In the table, 11 films that contain germanium appear with their electron affinity and minimum direct gap. Each value was calculated with PBE in GPAW.

| crystal | crystal structure | film | electron affinity (eV) | minimum direct gap (eV) |
|---|---|---|---|---|
| SiGeO4(010) | P2_1/c | 8.7 Å | 5.6 | 2.78 |
| Al4GeO8(001) | C2/m | 22.9 Å | 4.6 | 1.96 |
| Na2ZnGeO4(010) | C2/m | 7.6 Å | 3.0 | 1.44 |
| ZrGeTe4(110) | Cmc2_1 | 3.8 Å | 3.9 | 1.23 |
| GeSnO4(001) | I4_1/a | 10.9 Å | 6.7 | 1.16 |
| SiGe3(10-10) | P6_3mc | 7.0 Å, H-capped | 3.6 | 1.09 |
| Si3Ge(001) | P2/m | 6.8 Å, H-capped | 3.6 | 1.06 |
| SiGe(010) | Pmm2 | 13.9 Å, H-capped | 3.5 | 0.98 |
| Ge15As2N18(0001) | – | 8 Å, As at the surface | 4.6 | 0.95 |
| GeTe(11-20) | R3m | 10.5 Å | 4.2 | 0.68 |
| ZnGeSeC(11-20) | R3m | 5.3 Å | 4.3 | 0.49 |

Reading down the column, we found the largest minimum direct gap for SiGeO4(010) (2.78 eV) and the smallest minimum direct gap for ZnGeSeC(11-20) (0.49 eV). The electron affinity did not follow the minimum direct gap in any clear way here. We split the table into the 4 crystals that contain oxygen and the others. The mean minimum direct gap was 1.83 eV for the first group and 0.93 eV for the second.